# Formation energy and volume per atom computed for a set of crystals that contain oxygen

For 15 crystals that contain oxygen, the formation energy and volume per atom were calculated with PBE+U using VASP, and the results are given below. The column for mean atomic mass was derived from the chemical formula, not calculated.

```
crystal,structure,mean atomic mass (u),formation energy (eV/atom),volume per atom (Å³)
K2Ta4Mn2O13,C2/m,53.3,-2.99,14.89
CsZrFeO4,Imm2,49.1,-2.63,22.25
Ba3NiGe5O14,P321,46.0,-2.45,14.84
Mg2Cr3O8,P6_3mc,25.6,-2.38,10.82
MnReO3F2,Cmcm,46.7,-2.32,13.80
BaGdFe4O7,P2_1,48.5,-2.23,14.88
NaCrGa4O8,Pmna,34.4,-2.23,10.80
VCr2O6,P4_2/mnm,27.9,-2.21,10.21
BaFe2O4,Cm,44.7,-2.18,16.13
LuNi2O4,C2/m,50.9,-2.10,11.99
Rb2Cr4O7,Cm,37.8,-2.04,13.27
NaFeSn3O8,Cm,43.3,-1.99,13.84
Li2MnAgO3,P4_2/mnm,32.1,-1.60,11.35
RbK2Co2O4,F222,38.4,-1.45,16.57
LiVCu2O3,Pnnm,33.3,-1.40,11.98
```

Of all entries, the volume per atom of CsZrFeO4 was largest (22.25 Å³), and that of VCr2O6 was smallest (10.21 Å³). A higher mean atomic mass generally went together with a larger volume per atom. Against this tendency, the volume per atom of LuNi2O4 (11.99 Å³) was smaller than that of RbK2Co2O4 (16.57 Å³), even though its mean atomic mass was higher (50.9 u against 38.4 u).